## Minimum direct gaps for a set of crystals that contain zinc

Using GPAW at the PBEsol level, we obtained the minimum direct gaps of 16 crystals that contain zinc, as listed below. Each structure had been relaxed with PBE before the present calculations. From the formula alone, the mean atomic mass is fixed, so it is not a computed result.

| crystal | structure | minimum direct gap (eV) | mean atomic mass (u) |
|---|---|---|---|
| ZnSiN2 | Pna2_1 | 3.43 | 30.37 |
| Zn2SiO4 | I-42d | 2.62 | 31.83 |
| ZnSiO3 | C2/m | 2.59 | 28.29 |
| TiZn2SnO6 | C2/m | 2.05 | 39.33 |
| ZnS | P6_3mc | 1.89 | 48.72 |
| Mg2Zn2SeS3 | Pm | 1.83 | 44.32 |
| Mg2ZnCdSe4 | Pm | 1.38 | 67.79 |
| ZnAl2Se4 | spinel | 1.37 | 62.18 |
| Zn3Se2S | Imm2 | 1.23 | 64.36 |
| CaZn3O4 | Pm | 1.20 | 37.53 |
| YZnAsO | P4/nmm | 1.15 | 61.30 |
| MgZn3O4 | P3m1 | 1.00 | 35.56 |
| Zn2PbSeS2 | P3m1 | 0.87 | 80.18 |
| ZnCd2Se2S | Cm | 0.65 | 80.03 |
| Zn3Te2S | Cm | 0.51 | 80.57 |
| ZnTe | P6_422 | 0.22 | 96.49 |

- The minimum direct gap ranges from 0.22 eV for ZnTe to 3.43 eV for ZnSiN2.
- Across the table, minimum direct gap and mean atomic mass broadly move in opposite directions.
- For Mg2ZnCdSe4 and MgZn3O4, the trend does not hold: the minimum direct gap is 1.38 eV for Mg2ZnCdSe4 and 1.00 eV for MgZn3O4, whereas the mean atomic mass is 67.79 u and 35.56 u, respectively, so the mean atomic mass of Mg2ZnCdSe4 is higher.